Calculations with PBEsol, run in SIESTA, supply the mean nearest-neighbour distance, density and formation energy of the 9 crystals that contain phosphorus in the table.

```
crystal            mean nearest-neighbour distance (Å)  density (g/cm³)  formation energy (eV/atom)
SrZrPI (R3m)                                     2.803            5.288                     -1.2573
SnP (zinc blende)                                2.669            4.248                      0.2693
GaIn5As5P (Cm)                                   2.546            5.331                     -0.2288
Sn3P4 (P6_3/m)                                   2.542            3.884                      0.2937
NbP2 (C2/m)                                      2.455            5.466                     -0.8180
Ga4SbAs2P (Cm)                                   2.439            5.071                     -0.2586
ZnCu2P2 (I4/mmm)                                 2.382            5.970                      0.0793
CoP2 (Pa-3)                                      2.227            5.135                     -0.4203
Al2B2PN3 (Pm)                                    1.739            3.192                     -0.7595
```

- At the top of the range in formation energy stands Sn3P4 with 0.2937 eV/atom. At the bottom stands SrZrPI with -1.2573 eV/atom.
- The density and the formation energy show no clear relation in this table.
- SrZrPI and GaIn5As5P have nearly the same density, 5.288 g/cm³ and 5.331 g/cm³, but their formation energy differs clearly: -1.2573 eV/atom against -0.2288 eV/atom.